### Computed Young's modulus, minimum optical phonon frequency and bulk modulus of crystals of space group C2/m that contain iridium

We calculated the Young's modulus, minimum optical phonon frequency and bulk modulus of 14 crystals of space group C2/m that contain iridium with MACE-MPA-0 in MACE 0.3.16, and the table collects the results.

| crystal | Young's modulus (GPa) | min. optical phonon at Γ (cm⁻¹) | bulk modulus (GPa) |
|---|---|---|---|
| Ir6Ru | 601.9 | 120.5 | 430.45 |
| CoIr2Ru | 480.6 | 106.2 | 325.13 |
| Ta2Co3IrRu2 | 308.9 | 44.3 | 265.39 |
| Co2Ir | 340.8 | 98.6 | 244.62 |
| IrRu3O8 | 211.9 | 131.9 | 239.22 |
| Pd2RhIr | 274.1 | 98.9 | 237.98 |
| Co5NiIr2 | 328.9 | 88.2 | 237.03 |
| Co6Ir | 288.7 | 101.9 | 214.79 |
| Sc4CoIr7 | 206.0 | 37.4 | 212.38 |
| V3IrO8 | 216.0 | 81.2 | 211.00 |
| Fe4NiPtIr2 | 241.7 | 73.6 | 192.45 |
| Co4IrSi10 | 147.3 | 79.8 | 178.23 |
| Co3Ir2Si10 | 120.9 | 42.4 | 177.80 |
| Co2NiIrSi8 | 142.7 | 80.4 | 177.51 |

Among these crystals, Co2NiIrSi8 has the lowest bulk modulus, 177.51 GPa, while that of Ir6Ru is highest, 430.45 GPa. Comparing any two crystals, the one with the higher bulk modulus usually has the higher Young's modulus too. IrRu3O8 and Co6Ir go against this tendency: IrRu3O8 has the higher bulk modulus (239.22 GPa against 214.79 GPa), yet its Young's modulus, 211.9 GPa, is lower than that of Co6Ir, 288.7 GPa. Another exception is Sc4CoIr7 compared with Fe4NiPtIr2. Although Sc4CoIr7 has the higher bulk modulus, 212.38 GPa against 192.45 GPa for Fe4NiPtIr2, it has a lower Young's modulus: 206.0 GPa against 241.7 GPa. The 4 crystals that contain ruthenium have a mean bulk modulus of 315.05 GPa, the others one of 208.38 GPa.